Below we give the volume per atom and band gap for 11 crystals that contain magnesium, as calculated with PBEsol in VASP 6.6.1. The mean atomic mass column reflects the composition only and is not a result of the calculations.

```
crystal              mean atomic mass (u)  volume per atom (Å³)  band gap (eV)
SrMg2In (P4/mmm)                       63                28.362           0.00
Mg4InSb (R-3m)                         56                25.867           0.00
Mg2ZrTiO6 (Fm-3m)                      28                12.203           1.13
Mg3HgS4 (P3m1)                         50                23.257           1.25
Mg3Al5 (P2/m)                          26                18.242           0.00
MgCdCoO3 (P3m1)                        41                12.917           0.00
MgZn3Si2Sn2O12 (R3)                    35                10.180           2.56
MgAl (Imma)                            26                18.980           0.00
MgGaP2C2 (Pmm2)                        30                17.032           0.00
Na2MgSe2 (P-4m2)                       46                27.766           2.23
BaMg2Sb2 (Cmc2_1)                      86                30.324           0.00
```

With 30.324 Å³, BaMg2Sb2 reaches the largest volume per atom of the set. MgZn3Si2Sn2O12 marks the other end with 10.180 Å³. A higher mean atomic mass mostly goes with a larger volume per atom in this set. One exception is MgZn3Si2Sn2O12: its mean atomic mass is higher than that of Mg3Al5 (35 u against 26 u), yet its volume per atom is smaller (10.180 Å³ against 18.242 Å³). The 3 crystals that contain oxygen have a mean volume per atom of 11.767 Å³, and the remaining ones a mean volume per atom of 23.729 Å³.